### Band gaps: crystals of space group R-3m that contain bismuth

We calculated the band gaps of 10 crystals of space group R-3m that contain bismuth with WC, using FLEUR. The table collects the results. The crystal structures were relaxed beforehand with PBEsol, a different method from the one used here. The column with the mean atomic mass needs no calculation. The formula fixes it.

| crystal | band gap (eV) | mean atomic mass (u) |
|---|---|---|
| La2BiSb | 0.00 | 152 |
| TlBiTe2 | 0.17 | 167 |
| KBiS2 | 1.40 | 78 |
| AgBiS2 | 0.33 | 95 |
| CaZrPd4Bi2 | 0.00 | 122 |
| TlBiSe2 | 0.00 | 143 |
| AgBiTe2 | 0.00 | 143 |
| TlBiS2 | 0.15 | 119 |
| CuBiO2 | 0.42 | 76 |
| Bi | 0.00 | 209 |

TlBiS2 0.15 eV, TlBiSe2 0.00 eV, TlBiTe2 0.17 eV. Going down the group, the band gap does not move in one direction throughout. Crystals with a larger band gap mostly have a lower mean atomic mass. CaZrPd4Bi2 and TlBiTe2 are one counterexample. The band gap of TlBiTe2 (0.17 eV) is larger than that of CaZrPd4Bi2 (0.00 eV), but the mean atomic mass of TlBiTe2 (167 u) is higher than that of CaZrPd4Bi2 (122 u). Split the table: 3 crystals contain sulfur. Their mean band gap is 0.63 eV, against 0.08 eV for the rest.